The ionisation energy and band gap given here for 6 films with (001) faces were obtained by calculation, using r2SCAN as implemented in VASP. Structural relaxation was done beforehand with PBEsol, and the values here were calculated on those structures.

| crystal | crystal structure | film | ionisation energy (eV) | band gap (eV) |
|---|---|---|---|---|
| HfO2(001) | P2_1/c | 10.3 Å | 7.414 | 4.269 |
| AgF(001) | rock salt | 7.3 Å | 5.501 | 0.355 |
| SiO2(001) | P4_12_12 | 7.0 Å | 8.390 | 4.148 |
| Zr3Hf2O10(001) | – | 8 Å, Hf at the surface | 5.574 | 3.742 |
| Si(001) | C2/m | 17.3 Å, H-capped | 5.013 | 0.963 |
| GeSnO4(001) | P2_1/c | 10.2 Å | 7.633 | 1.532 |

The largest band gap in the table belongs to HfO2(001), at 4.269 eV. The smallest belongs to AgF(001), at 0.355 eV. The band gap and the ionisation energy tend to go together in this table: a larger band gap usually comes with a higher ionisation energy. Compare HfO2(001) with SiO2(001). Although HfO2(001) has the larger band gap (4.269 eV, against 4.148 eV for SiO2(001)), its ionisation energy of 7.414 eV is lower than the 8.390 eV of SiO2(001).